## A comparison of density, maximum zone-centre phonon frequency without LO shift and Debye temperature across crystals of space group Cmmm

For 9 crystals of space group Cmmm, we collect here the density, maximum zone-centre phonon frequency without LO shift and Debye temperature as obtained from PET-OMAD-S calculations carried out in UPET. The column for mean atomic mass is derived from the chemical formula rather than from the calculations.

| crystal | density (g/cm³) | max. phonon at Γ, no LO shift (cm⁻¹) | elastic Debye temperature (K) | mean atomic mass (u) |
|---|---|---|---|---|
| TaNbMo2 | 11.84 | 229.50 | 297.92 | 116.4 |
| BaHfInGe2 | 7.88 | 239.35 | 186.28 | 115.2 |
| Al3Pt5 | 15.25 | 366.07 | 304.78 | 132.0 |
| VWSi4 | 7.40 | 422.31 | 633.17 | 57.9 |
| TiMoS4 | 4.11 | 433.87 | 387.61 | 45.3 |
| ZrHf2TiN4 | 10.44 | 586.52 | 553.48 | 69.0 |
| WSnO4 | 8.52 | 652.37 | 496.57 | 61.1 |
| Y2ScAlN4 | 5.13 | 675.87 | 675.43 | 38.2 |
| Si2SnPbO8 | 6.81 | 791.26 | 599.25 | 42.5 |

In most cases, a crystal with a higher mean atomic mass than another has a lower Debye temperature. An example of an exception is provided by Al3Pt5 and BaHfInGe2. The mean atomic mass is higher for Al3Pt5 (132.0 u) than for BaHfInGe2 (115.2 u), but the Debye temperature is higher for Al3Pt5, at 304.78 K against 186.28 K.

ZrHf2TiN4 and TiMoS4 form one more exception. The mean atomic mass is higher for ZrHf2TiN4 (69.0 u) than for TiMoS4 (45.3 u), whereas the Debye temperature of ZrHf2TiN4 is higher, with 553.48 K against 387.61 K for TiMoS4. Of all entries, Y2ScAlN4 shows the highest Debye temperature and BaHfInGe2 the lowest.